Using SevenNet, I obtained the lattice parameter a, elastic constant C12 and elastic constant C11 of 15 crystals of space group P3m1 that contain selenium at the SevenNet-0+D3(BJ) level. These calculated values are listed in the table.

| crystal | a (Å) | C12 (GPa) | C11 (GPa) |
|---|---|---|---|
| In2TeSe | 4.1782 | 24 | 52 |
| Cd4TeSeS2 | 4.2945 | 44 | 64 |
| Hg4TeSe3 | 4.4285 | 44 | 50 |
| MgZnCd2Se4 | 4.2023 | 44 | 66 |
| Bi5SbSe6 | 4.1732 | 32 | 64 |
| Ga2In2Se3S | 3.8575 | 31 | 70 |
| Sn3Se5S | 3.8192 | 39 | 88 |
| ZrTiSe2S2 | 3.5757 | 38 | 115 |
| Zn4TeSeS2 | 3.9717 | 57 | 93 |
| Ga3InTe2Se2 | 3.9897 | 25 | 55 |
| Ga8Se7S | 3.7498 | 26 | 73 |
| GaInTeSe | 4.0434 | 23 | 49 |
| Sb2TeSe | 4.1864 | 35 | 70 |
| GaTlSeS | 3.8642 | 37 | 67 |
| Al3Ga5Se6S2 | 3.7068 | 26 | 72 |

At 4.4285 Å, the lattice parameter a of Hg4TeSe3 is the largest in the table. The smallest lattice parameter a, 3.5757 Å, belongs to ZrTiSe2S2. As a rule, though not without exception, a crystal with a higher elastic constant C11 has a smaller lattice parameter a here. I find a departure from this tendency in Cd4TeSeS2 and GaInTeSe. The elastic constant C11 is 64 GPa for Cd4TeSeS2 and 49 GPa for GaInTeSe, so it is higher for Cd4TeSeS2, yet the lattice parameter a of Cd4TeSeS2, 4.2945 Å, is larger than the 4.0434 Å of GaInTeSe. The comparison of Sb2TeSe with Ga3InTe2Se2 runs against the tendency too: the elastic constant C11 is higher for Sb2TeSe (70 GPa) than for Ga3InTe2Se2 (55 GPa), but the lattice parameter a of Sb2TeSe (4.1864 Å) is larger than the 3.9897 Å I calculate for Ga3InTe2Se2. I find a mean lattice parameter a of 3.8549 Å for the 8 crystals that contain sulfur, and of 4.1717 Å for the rest.